# Computed bulk modulus, mean nearest-neighbour distance and density for crystals that contain chlorine

For 14 crystals that contain chlorine, the bulk modulus, mean nearest-neighbour distance and density were calculated with PBEsol using VASP. The results are tabulated below.

```
crystal                     bulk modulus (GPa)  mean nearest-neighbour distance (Å)  density (g/cm³)
LiClO3 (Pnma)                            18.92                               1.6065            2.518
Li2HSCl (Imma)                           13.96                               1.9632            1.476
Li2HSeCl (Imma)                          14.44                               2.0153            2.199
In4N3Cl3 (Cm)                            39.61                               2.2142            4.900
Cu4ICl3 (P-43m)                          57.16                               2.3401            4.971
Rb2ZnNiCl6 (P-3m1)                       18.97                               2.6014            3.451
CaMgAsCl (Pmm2)                          41.63                               2.6380            3.076
LiAg3Cl4 (Pm-3m)                         51.78                               2.7009            4.976
NaAg3Cl4 (Pm-3m)                         49.09                               2.7339            4.961
CsScCl3 (cubic perovskite)               39.54                               2.7455            3.619
Ag2BrCl (P4/mmm)                         54.66                               2.7718            6.376
SnPbPCl (P2/m)                           47.13                               2.8739            6.229
Cs4ClF3 (Pm-3m)                          20.09                               3.1502            4.144
Cs3Br2Cl (P-3m1)                         16.61                               3.6030            4.460
```

Where the bulk modulus was higher, the density was usually higher too. An exception appeared between CaMgAsCl and Cs3Br2Cl. The bulk modulus was 41.63 GPa for CaMgAsCl and 16.61 GPa for Cs3Br2Cl, but the density was 3.076 g/cm³ and 4.460 g/cm³, so the density of CaMgAsCl was lower.